# The density, volume per atom and Debye temperature of some crystals of three elements

Below are 11 crystals of three elements. Their density, volume per atom and Debye temperature come from calculations with PBEsol in the unnamed code.

\begin{tabular}{lrrr}
\hline
crystal & density (g/cm³) & volume per atom (Å³) & elastic Debye temperature (K) \\
\hline
In2SbP (P3m1) & 5.33 & 29.8 & 225.2 \\
YZrHf2 (Pmm2) & 9.45 & 23.6 & 265.8 \\
Ru2TeSe3 (P2\_1) & 8.53 & 18.4 & 415.9 \\
Co2IrSn3 (Cmmm) & 10.53 & 17.5 & 353.1 \\
Ba3MoO6 (C2/m) & 6.09 & 16.5 & 249.9 \\
Al10WMo (P321) & 5.02 & 15.1 & 599.1 \\
Ti2PtSi2 (P4/mbm) & 7.96 & 14.5 & 493.9 \\
YTaC2 (R-3m) & 9.50 & 12.8 & 580.0 \\
HfVN2 (R3m) & 8.54 & 12.5 & 413.3 \\
YNbO4 (P2/c) & 5.66 & 12.0 & 509.5 \\
AlCuO2 (P6\_3/mmc) & 5.14 & 9.9 & 623.1 \\
\hline
\end{tabular}

The Debye temperature is highest for AlCuO2, at 623.1 K. It is lowest for In2SbP, at 225.2 K. Crystals with a higher Debye temperature mostly have a smaller volume per atom. This is a trend, not a strict rule. Al10WMo and HfVN2 go against this trend. The Debye temperature of Al10WMo is higher (599.1 K against 413.3 K). But its volume per atom is larger (15.1 Å³ against 12.5 Å³).